Longitudinal speed of sound, Young's modulus and formation energy in crystals that contain selenium

We calculated the longitudinal speed of sound, Young's modulus and formation energy of 12 crystals that contain selenium. The method was PBEsol. The program was VASP. The results are collected in the table below.

| crystal | structure | longitudinal speed of sound (km/s) | Young's modulus (GPa) | formation energy (eV/atom) |
|---|---|---|---|---|
| Hg2TeSe | R3m | 2.8 | 37.58 | -0.1578 |
| Ge4TeSe3 | R3m | 3.9 | 76.02 | -0.1870 |
| GaAgHg2Se3S | Cm | 3.4 | 45.36 | -0.3113 |
| Cd3HgTeSe3 | P3m1 | 3.3 | 38.05 | -0.4291 |
| Cd2TeSe | Pmn2_1 | 3.4 | 39.56 | -0.4546 |
| AlInSe2 | Pmn2_1 | 3.4 | 52.77 | -0.5400 |
| MgCuSe2 | P-6m2 | 4.2 | 39.67 | -0.5512 |
| NbSe | NiAs type | 5.8 | 215.70 | -0.6730 |
| Li2HSeCl | Imma | 2.9 | 9.76 | -1.0749 |
| Na3CaLaSe4 | P-43m | 3.7 | 19.96 | -1.2739 |
| Ca3SnSe4 | Pm-3m | 4.6 | 78.79 | -1.6486 |
| CaY2Te2Se2 | P2/m | 3.9 | 62.87 | -1.6938 |

There is a tendency in the table. Crystals with a higher longitudinal speed of sound generally show a higher Young's modulus. It holds for most crystals, but not necessarily for all. Here is one exception. The longitudinal speed of sound of MgCuSe2 is 4.2 km/s, and that of AlInSe2 is 3.4 km/s. So MgCuSe2 has the higher longitudinal speed of sound. But the Young's modulus of MgCuSe2 is lower: 39.67 GPa, compared with 52.77 GPa for AlInSe2. The Young's modulus is highest for NbSe. Its value is 215.70 GPa. The Young's modulus is lowest for Li2HSeCl. Its value is 9.76 GPa. Calculations like these cannot tell us whether every one of these crystals can be made. Some of them exist only on paper.